# Values of maximum gap near the Fermi level and defect formation energy obtained for point defects in crystals that contain niobium

This section records the maximum gap near the Fermi level and defect formation energy calculated for 17 point defects in crystals that contain niobium. All values came from PBEsol calculations carried out in Quantum ESPRESSO.

| crystal | crystal structure | defect | max. gap near the Fermi level (eV) | defect formation energy (eV) |
|---|---|---|---|---|
| LaYNb2O8 | C2 | Y-on-Nb antisite (site 1 of 2), cell of 24 atoms | 3.77 | 3.656 |
| NaLiTaNbO6 | R3 | O vacancy (3-fold site), cell of 39 atoms | 2.82 | 6.228 |
| LaNbO4 | I4_1/a | O vacancy, cell of 23 atoms | 2.80 | 6.065 |
| Y2TaNbO8 | C2 | O vacancy (site 3 of 4), cell of 23 atoms | 2.68 | 6.436 |
| BaNaZrNbO6 | F-43m | Na interstitial, cell of 31 atoms | 2.38 | 1.010 |
| K3TaNb2O9 | Amm2 | Nb vacancy, cell of 29 atoms | 1.96 | 14.107 |
| ScNb2InO8 | P2 | O vacancy (next to 1 In, 1 Nb and 1 Sc), cell of 23 atoms | 1.93 | 5.188 |
| TaNbO5 | Pm | Li interstitial, cell of 29 atoms | 1.89 | -1.851 |
| K2TaNbO6 | P4/mmm | O vacancy (next to 2 Nb), cell of 29 atoms | 1.81 | 5.335 |
| Li2NbBiO6 | R3 | Nb-on-Bi antisite, cell of 40 atoms | 1.81 | -7.454 |
| YNbGe2O8 | I-4 | Nb interstitial, cell of 25 atoms | 1.80 | 3.317 |
| Ba3NbAlO7 | I4mm | Li interstitial, cell of 25 atoms | 1.80 | 0.529 |
| Ta3NbO10 | Pm | Nb-on-Ta antisite (site 3 of 3), cell of 28 atoms | 1.77 | 0.631 |
| ScNbSi2O8 | I-4m2 | Si vacancy (site 2 of 2), cell of 35 atoms | 1.61 | 11.542 |
| LaNbSi2O8 | I-4m2 | Si vacancy (site 2 of 2), cell of 35 atoms | 1.34 | 9.206 |
| LiNbO2 | P6_3/mmc | O vacancy, cell of 31 atoms | 1.15 | 5.837 |
| NbFeSb | half-Heusler | Cu interstitial, cell of 25 atoms | 0.36 | 2.050 |

Across these crystals, the maximum gap near the Fermi level varied without any evident pattern with respect to the defect formation energy. The maximum gap near the Fermi level ranged from 0.36 eV for the Cu interstitial in NbFeSb to 3.77 eV for the Y-on-Nb antisite in LaYNb2O8. Averaged over the 3 crystals that contain yttrium, the maximum gap near the Fermi level was 2.75 eV, and over the remaining ones 1.82 eV. Each defect was neutral, and its energy was defined for atoms exchanged with the pure elements.